Listed below are 8 crystals that contain zinc with their minimum optical phonon frequency, density and mean nearest-neighbour distance, as calculated with SevenNet-l3i5 in SevenNet.

| crystal | min. optical phonon at Γ (cm⁻¹) | density (g/cm³) | mean nearest-neighbour distance (Å) |
|---|---|---|---|
| KZnF3 (cubic perovskite) | 113.09 | 3.8 | 2.235 |
| Rb2ZnCuCl6 (P-3m1) | −46.64 | 3.2 | 2.680 |
| Zn2Cd2TeS3 (Pmmm) | −137.42 | 5.7 | 2.661 |
| Zn2CuSnO4 (C2/m) | 75.37 | 5.8 | 1.958 |
| Zn3SiO5 (R3m) | −66.75 | 4.8 | 1.826 |
| CdZnS2 (P3m1) | 53.07 | 4.3 | 2.416 |
| ZnCdSnO4 (Pmma) | 47.74 | 6.4 | 2.060 |
| La2ZnO4 (Cmce) | −57.73 | 6.7 | 2.178 |

The minimum optical phonon frequency ranged from −137.42 cm⁻¹ for Zn2Cd2TeS3 to 113.09 cm⁻¹ for KZnF3. In these data, the density did not follow the minimum optical phonon frequency in any recognisable way.

In the table of phonon frequencies, negative values stood for imaginary frequencies, which showed that the structure was not stable in this form.